## Calculated minimum direct gap and electron affinity for films that contain sulfur

The table lists minimum direct gap and electron affinity for 9 films that contain sulfur, calculated with r2SCAN in the unnamed plane-wave code. Geometry relaxation was done separately, with PBEsol.

| crystal | crystal structure | film | minimum direct gap (eV) | electron affinity (eV) |
|---|---|---|---|---|
| TaInSe2S2(001) | P2_1/c | 9.5 Å | 0.607 | 4.7 |
| ZrS2(001) | P2_1/c | 12.4 Å | 1.443 | 4.3 |
| Zn3Hg2S5(11-20) | R3m | 7.8 Å | 1.831 | 4.3 |
| ZnGa2S4(101) | I-42m | 13.9 Å | 2.446 | 4.1 |
| Cd4As2S(11-20) | P3m1 | 6.7 Å | 1.361 | 4.0 |
| Zn4CdS5(11-20) | R3m | 7.7 Å | 2.732 | 3.6 |
| MgZn2CdS4(11-20) | P3m1 | 5.9 Å | 3.048 | 3.3 |
| ZnS(11-20) | P6_3mc | 7.6 Å | 3.232 | 3.2 |
| Mg5Se2S3(010) | Cm | 6.1 Å | 3.408 | 2.8 |

TaInSe2S2(001) has the largest electron affinity in the table, 4.7 eV, and Mg5Se2S3(010) the smallest, 2.8 eV. The minimum direct gap and the electron affinity tend to move in opposite directions across the table. The trend breaks for Zn3Hg2S5(11-20) and Cd4As2S(11-20). Although the minimum direct gap of Zn3Hg2S5(11-20) is larger, at 1.831 eV against 1.361 eV, its electron affinity of 4.3 eV is larger than the 4.0 eV of Cd4As2S(11-20).